Below are 10 cadmium-doped crystals that contain sulfur with their substitution energy and gap between filled and empty levels, all computed at the r2SCAN level using VASP.

| crystal | crystal structure | defect | substitution energy (eV) | gap between filled and empty levels (eV) |
|---|---|---|---|---|
| Mg2SeS | R3m | Cd-doped, cell of 28 atoms | 1.593 | 3.20 |
| ZnGa2S4 | I-4 | Cd-doped, cell of 35 atoms | 0.425 | 2.89 |
| ZnS | wurtzite | Cd-doped, cell of 36 atoms | 0.523 | 2.69 |
| ZnCu2GeS4 | I-42m | Cd-doped, cell of 40 atoms | 0.406 | 0.78 |
| Cu2HgSnS4 | I-42m | Cd-doped, cell of 32 atoms | -1.148 | 0.05 |
| Ga2S3 | Cc | Cd-doped, cell of 30 atoms | 1.471 | 0.00 |
| AlCuTeS | I2_12_12_1 | Cd-doped, cell of 32 atoms | 1.044 | 0.00 |
| InAgS2 | I-42d | Cd-doped, cell of 32 atoms | 1.145 | 0.00 |
| Cu2AgPS4 | I-42m | Cd-doped, cell of 32 atoms | 1.220 | 0.00 |
| TlS | I4/mcm | Cd-doped, cell of 32 atoms | -0.230 | 0.00 |

For the 3 crystals that contain zinc, the mean gap between filled and empty levels is 2.12 eV, compared with 0.46 eV for all other entries. Within this set, gap between filled and empty levels and substitution energy appear unrelated.